For 11 crystals that contain manganese, we calculated the elastic constant C12 and maximum atomic spin moment with PBEsol, using the unnamed code, and gathered the results in the table.

```
crystal	C12 (GPa)	max. spin moment of an atom (μB)
TiMnF6 (R-3)	-16.63	4.29
MnInAsSe (R3m)	43.90	4.28
MgMnC2O6 (R-3)	85.70	4.16
MnNi4Ge3 (Im-3m)	163.13	3.34
Mn3AlNi4 (Im-3m)	174.73	3.31
Ba2VMnO6 (P4/mmm)	107.47	2.62
CaLa2MnO6 (R-3)	96.25	2.50
Mn2Sb2O7 (Fd-3m)	133.99	2.36
Mn3Ge2Sn (P6/mmm)	93.57	1.99
MnB (I4_1/amd)	175.72	1.48
Mn3As (Pm-3n)	185.49	1.11
```

Mn3As has the highest elastic constant C12 in the table, at 185.49 GPa, and TiMnF6 the lowest, at −16.63 GPa. Look down the table and a trend appears: crystals whose maximum atomic spin moment is larger usually have an elastic constant C12 that is lower. MnNi4Ge3 and Mn3Ge2Sn go against this trend. MnNi4Ge3 has the larger maximum atomic spin moment (3.34 μB against 1.99 μB), yet its elastic constant C12 is higher, at 163.13 GPa against 93.57 GPa. Likewise, Mn3AlNi4 has a larger maximum atomic spin moment than CaLa2MnO6 (3.31 μB and 2.50 μB respectively), yet its elastic constant C12 is higher: 174.73 GPa, compared with 96.25 GPa for CaLa2MnO6.

One caution applies here. Whether every one of these crystals can be made is not something such calculations reveal, and some are known only on paper.